**Point defects in crystals that contain aluminium, with calculated substitution energy and density of states near the Fermi level**

VASP was used to calculate the substitution energy and density of states near the Fermi level of 16 point defects in crystals that contain aluminium with PBE, and the results were entered in the table.

| crystal | crystal structure | defect | substitution energy (eV) | DOS within 0.4 eV of the Fermi level (states/eV per atom) |
|---|---|---|---|---|
| AlFe3 | Fm-3m | In-doped, cell of 32 atoms | 1.788 | 0.96 |
| AlGaFeCo | P4mm | Si-doped, cell of 32 atoms | -0.877 | 0.72 |
| TiAl4Cu | P4/nmm | V-doped, cell of 24 atoms | 0.422 | 0.67 |
| AlNiCu | P3m1 | Zn-doped, cell of 27 atoms | 0.091 | 0.55 |
| AlNi | R-3m | Au-doped, +1.6% biaxial strain in the (0001) plane, cell of 32 atoms | 0.339 | 0.49 |
| TiTaAl4 | Imma | Si-doped, cell of 24 atoms | 0.132 | 0.49 |
| Ta3Al5 | P4/mmm | Ge-doped, cell of 32 atoms | 0.718 | 0.47 |
| LaAl2Ge2 | P-3m1 | In-doped, cell of 30 atoms | 0.991 | 0.36 |
| TiAl6W | P4/mmm | Sc-doped, cell of 32 atoms | 0.284 | 0.36 |
| ZnAl4Pd | I222 | In-doped, −1.2% biaxial strain in the (100) plane, cell of 24 atoms | 1.425 | 0.34 |
| Al4RhIr | I4/mmm | Zn-doped, cell of 24 atoms | 2.728 | 0.32 |
| ScAl2P3 | P-6m2 | C-doped, cell of 24 atoms | 2.583 | 0.30 |
| ZnAl4Cu | I422 | Ag-doped, cell of 24 atoms | 0.536 | 0.27 |
| Ta3AlC2 | P6_3/mmc | O-doped, cell of 48 atoms | -0.964 | 0.24 |
| Al3Pd2 | P-3m1 | Au-doped, cell of 30 atoms | 0.803 | 0.24 |
| Al6CoRh | P-6m2 | Zn-doped, cell of 32 atoms | 0.200 | 0.22 |

The substitution energy ranged from -0.964 eV for O-doped Ta3AlC2 to 2.728 eV for Zn-doped Al4RhIr. The density of states near the Fermi level of a crystal here gave no useful indication of its substitution energy. Averaged over the 3 crystals that contain tantalum, the substitution energy was -0.038 eV, and over the rest 0.870 eV. Only neutral defects were considered, and the energies assumed exchange of atoms with the pure elements.